Calculated defect formation energy and gap between filled and empty levels for a set of point defects in crystals that contain molybdenum

Calculations with r2SCAN+D3(BJ) in GPAW provided the defect formation energy and gap between filled and empty levels of the 9 point defects in crystals that contain molybdenum collected in the following table.

```
crystal    crystal structure                                              defect  defect formation energy (eV)  gap between filled and empty levels (eV)
WMo3Se2S6               Pmm2  S vacancy (next to 1 Mo and 2 W), cell of 23 atoms                         3.663                                     0.321
WMoSe4                 P-6m2          Se vacancy (next to 3 W), cell of 23 atoms                         3.359                                     0.667
MoSeS                  P-3m1                        Se vacancy, cell of 23 atoms                         2.952                                     0.072
Mo2TeSeS2               P3m1                        Te vacancy, cell of 23 atoms                         1.920                                     0.000
WMoS4                   Pmma                   Cu interstitial, cell of 25 atoms                         1.556                                     0.000
Mo3TeSeS4                 Cm    Se-on-S antisite (site 2 of 4), cell of 27 atoms                         0.457                                     0.916
W2Mo2TeS7               P3m1    Mo-on-W antisite (next to 6 S), cell of 36 atoms                        −0.215                                     0.047
TaReMo2S8               Pmm2   Ta-on-Mo antisite (site 2 of 2), cell of 24 atoms                        −0.616                                     0.000
WMoTeSe3                P3m1                 Se-on-Te antisite, cell of 24 atoms                        −0.809                                     0.921
```

The values given here reveal no systematic dependence of the gap between filled and empty levels on the defect formation energy. Of all the entries, the S vacancy in WMo3Se2S6 shows the highest defect formation energy (3.663 eV), while the Se-on-Te antisite in WMoTeSe3 shows the lowest defect formation energy (−0.809 eV). Taken as a group, the 4 crystals that contain tellurium reach a mean defect formation energy of 0.338 eV. The mean for the rest of the table is 2.183 eV.

Only neutral defects are considered, and the energies assume that atoms are exchanged with the pure elements.